Crystals of two elements: maximum zone-centre phonon frequency without LO shift, mean nearest-neighbour distance and minimum optical phonon frequency

For each of 15 crystals of two elements the table gives maximum zone-centre phonon frequency without LO shift, mean nearest-neighbour distance and minimum optical phonon frequency from PET-OMAD-S calculations run in UPET.

| crystal | structure | max. phonon at Γ, no LO shift (cm⁻¹) | mean nearest-neighbour distance (Å) | min. optical phonon at Γ (cm⁻¹) |
|---|---|---|---|---|
| Mg2Sn | antifluorite | 210.55 | 2.918 | 185.91 |
| Ti3Ta2 | P3m1 | 244.44 | 2.875 | 20.97 |
| Ta5Nb | Cmmm | 183.55 | 2.832 | 62.56 |
| AuPt7 | Fm-3m | 198.33 | 2.782 | 87.05 |
| TaAg | P4/nmm | 165.84 | 2.774 | 116.33 |
| Re2Pb | I4/mmm | 203.05 | 2.712 | 44.24 |
| BaSe3 | P-42_1m | 244.19 | 2.635 | 57.44 |
| Zn2Pt | antifluorite | 173.22 | 2.542 | 168.80 |
| FeTe2 | Pnnm | 262.57 | 2.521 | 102.63 |
| NaS | P-62m | 463.05 | 2.507 | 56.83 |
| Al3Cu2 | P-3m1 | 342.57 | 2.459 | 127.80 |
| ReSi | P2_13 | 445.62 | 2.393 | 100.68 |
| Rh2O3 | R-3c | 621.26 | 2.021 | 204.40 |
| SiO2 | C222_1 | 1231.36 | 1.616 | 43.23 |
| BaC8 | Fddd | 1403.20 | 1.605 | -214.61 |

Of all entries, Mg2Sn reaches the largest mean nearest-neighbour distance, 2.918 Å, while BaC8 has the smallest mean nearest-neighbour distance, 1.605 Å. In this table, a higher maximum zone-centre phonon frequency without LO shift usually comes with a smaller mean nearest-neighbour distance. An exception: Ti3Ta2 has a higher maximum zone-centre phonon frequency without LO shift than Zn2Pt (244.44 cm⁻¹ against 173.22 cm⁻¹), yet its mean nearest-neighbour distance is larger (2.875 Å against 2.542 Å). A negative frequency in this table stands for an imaginary frequency, so the structure is not stable in this form.